Calculated mean nearest-neighbour distance, ionisation energy, band gap and surface energy of films with (11-20) faces

Here are 16 films with (11-20) faces with their mean nearest-neighbour distance, ionisation energy, band gap and surface energy. Every value was computed with r2SCAN, and the runs were done in VASP 6.6.1.

| crystal | crystal structure | film | mean nearest-neighbour distance (Å) | ionisation energy (eV) | band gap (eV) | surface energy (J/m²) |
|---|---|---|---|---|---|---|
| Mg3Bi2(11-20) | P-3m1 | 4.7 Å | 2.894 | 4.700 | 1.3 | 0.4 |
| SnPbTeSe(11-20) | R3m | 6.6 Å | 2.798 | 4.583 | 0.6 | 0.4 |
| HgCdTe2(11-20) | P3m1 | 4.6 Å | 2.753 | 5.594 | 2.2 | 0.2 |
| MgTe(11-20) | wurtzite | 6.8 Å | 2.739 | 6.045 | 3.3 | 0.4 |
| NaInSe2(11-20) | R-3m | 7.9 Å | 2.691 | 5.668 | 2.3 | 0.3 |
| KInS2(11-20) | R-3m | 7.9 Å | 2.679 | 5.457 | 3.0 | 0.3 |
| MgZn2Te3(11-20) | P3m1 | 4.4 Å | 2.597 | 5.828 | 3.0 | 0.3 |
| MgCdSe2(11-20) | R-3m | 3.9 Å | 2.533 | 5.603 | 1.7 | 0.5 |
| MgSe(11-20) | wurtzite | 6.3 Å | 2.512 | 6.293 | 3.4 | 0.5 |
| Ga2SbAs(11-20) | P3m1 | 6.2 Å | 2.488 | 5.240 | 0.7 | 0.5 |
| ZnIn4P4S(11-20) | R3m | 4.1 Å | 2.414 | 5.628 | 2.0 | 0.5 |
| CaBe2As2(11-20) | P-3m1 | 3.9 Å | 2.345 | 4.643 | 2.3 | 0.6 |
| NaSbO3(11-20) | R-3 | 8.0 Å | 2.012 | 7.206 | 2.5 | 1.3 |
| Al2PN(11-20) | R3m | 8.7 Å | 1.976 | 5.163 | 1.1 | 0.5 |
| Ga2PN(11-20) | R3m | 3.5 Å | 1.961 | 5.930 | 2.7 | 0.5 |
| MgO(11-20) | wurtzite | 5.0 Å | 1.917 | 5.596 | 3.4 | 1.6 |

Crystals with a larger band gap mostly have a higher ionisation energy as well, though the trend is not strict. Not every crystal fits, though. MgO(11-20) has a band gap of 3.4 eV against 2.5 eV for NaSbO3(11-20), but its ionisation energy, at 5.596 eV, is lower than the 7.206 eV of NaSbO3(11-20).